### Calculated substitution energy, distance to the site's neighbours and change in volume per atom across boron-doped crystals

Listed below are 10 boron-doped crystals with their substitution energy, distance to the site's neighbours and change in volume per atom, all calculated with PET-OMat-S in UPET 0.3.1.

| crystal | crystal structure | defect | substitution energy (eV) | mean distance to neighbours (Å) | change in volume (%) |
|---|---|---|---|---|---|
| Al | P6_3/mmc | B-doped, cell of 36 atoms | 1.8 | 2.88 | −0.09 |
| Al4Cu3 | C2/m | B-doped, cell of 35 atoms | 1.8 | 2.68 | −0.54 |
| TaWMo3P5 | P3m1 | B-doped, cell of 40 atoms | 1.5 | 2.41 | −1.05 |
| Sn | diamond | B-doped, cell of 32 atoms | 1.6 | 2.36 | −4.48 |
| Ta2NbC3 | Immm | B-doped, cell of 30 atoms | 0.0 | 2.26 | 0.55 |
| TaNb3N4 | P-6m2 | B-doped, cell of 32 atoms | 2.5 | 2.26 | 0.90 |
| Si5Ge3 | P3m1 | B-doped, cell of 32 atoms | 0.8 | 2.14 | −2.48 |
| Si11Ge | P3m1 | B-doped, cell of 48 atoms | 0.7 | 2.11 | −1.64 |
| SiC | wurtzite | B-doped, cell of 36 atoms | 1.9 | 1.94 | 1.37 |
| Si3N4 | P31c | B-doped, cell of 28 atoms | 2.1 | 1.61 | −2.69 |

Among all entries, B-doped TaNb3N4 shows the highest substitution energy (2.5 eV) and B-doped Ta2NbC3 the lowest (0.0 eV). Here, change in volume per atom and substitution energy show no consistent connection. The defects are neutral, and their energies are for atoms exchanged with the pure elements.